### Computed distance to the site's neighbours and change in volume per atom for point defects in crystals that contain tin

Below, 11 point defects in crystals that contain tin with their distance to the site's neighbours and change in volume per atom, each value calculated at the PBE level in VASP.

```
crystal    crystal structure                      defect  mean distance to neighbours (Å)  change in volume (%)
SiSnC                   P3m1  Sb-doped, cell of 24 atoms                           2.2211                   0.4
GeSn3O8                 Cmmm  Ga-doped, cell of 24 atoms                           2.0248                  -1.6
SiSn3O8                 Cmmm  Bi-doped, cell of 24 atoms                           2.2001                   3.5
SiGeSn                  P3m1  Bi-doped, cell of 24 atoms                           2.8511                   3.5
SiSn                    Pmma                    6.25% Ga                           2.5655                   0.2
Ba2ZrSnO6             P4/mmm  Hf-doped, cell of 40 atoms                           2.0966                  -0.3
LiAg2Sn              Heusler                      25% Cd                           2.9941                   4.8
SiSnC2                  P3m1                       25% B                           2.0011                  -2.0
SiGeSn2O8               Cmm2  Al-doped, cell of 24 atoms                           1.9529                  -3.5
CaSnF6                   R-3  In-doped, cell of 32 atoms                           2.0944                   3.2
Si3Sn                  P-4m2                      25% In                           2.5777                  -0.2
```

In most cases, the crystal with the larger change in volume per atom also has the larger distance to the site's neighbours. Bi-doped SiSn3O8 goes against this: its change in volume per atom is larger than that of Si3Sn with 25% In (3.5 % against -0.2 %), yet its distance to the site's neighbours is smaller (2.2001 Å against 2.5777 Å). The 4 crystals that contain oxygen have a mean distance to the site's neighbours of 2.0686 Å, the rest a mean of 2.4721 Å.